**Crystals that contain bismuth: calculated density of states near the Fermi level, formation energy and mean nearest-neighbour distance**

I ran r2SCAN calculations in VASP for 14 crystals that contain bismuth and collected their density of states near the Fermi level, formation energy and mean nearest-neighbour distance in the table below.

```
crystal,DOS within 0.2 eV of the Fermi level (states/eV per atom),formation energy (eV/atom),mean nearest-neighbour distance (Å)
TiAlBi2O6 (R3),0.27,-2.240,1.9929
NiBiO3 (R-3c),0.38,-1.110,2.0195
NiBiO3 (cubic perovskite),0.23,-1.034,2.0475
LaRu2BiO6 (R32),0.44,-1.747,2.1045
SnBiO4 (I-4m2),0.26,-1.361,2.1053
AlPd6BBi (P-6),0.29,-0.393,2.4165
Th2BiN2 (I4/mmm),0.16,-1.762,2.6181
CaHgBiF (P4/nmm),0.13,-1.631,2.7346
GaBi (zinc blende),0.06,-0.022,2.7506
Bi2S3 (R-3m),0.18,0.298,2.7526
Bi2Sb2Te3Se3 (Pm),0.14,0.017,2.7687
Nb2Cd3Bi4 (P-43m),0.79,0.444,2.8109
CuAu2Bi (Heusler),0.48,0.248,2.9353
BaBi2 (Cmcm),0.30,-0.763,3.3753
```

No crystal in the table exceeds Nb2Cd3Bi4 in formation energy (0.444 eV/atom), and none falls below TiAlBi2O6 (-2.240 eV/atom). I see a tendency for the mean nearest-neighbour distance to follow the formation energy: where the formation energy is higher, the mean nearest-neighbour distance is mostly larger too. An example against the trend: NiBiO3 (R-3c) has a higher formation energy than Th2BiN2, -1.110 eV/atom compared with -1.762 eV/atom, and still a smaller mean nearest-neighbour distance, 2.0195 Å compared with 2.6181 Å. The 5 crystals that contain oxygen have a mean formation energy of -1.498 eV/atom. For the others the mean is -0.396 eV/atom.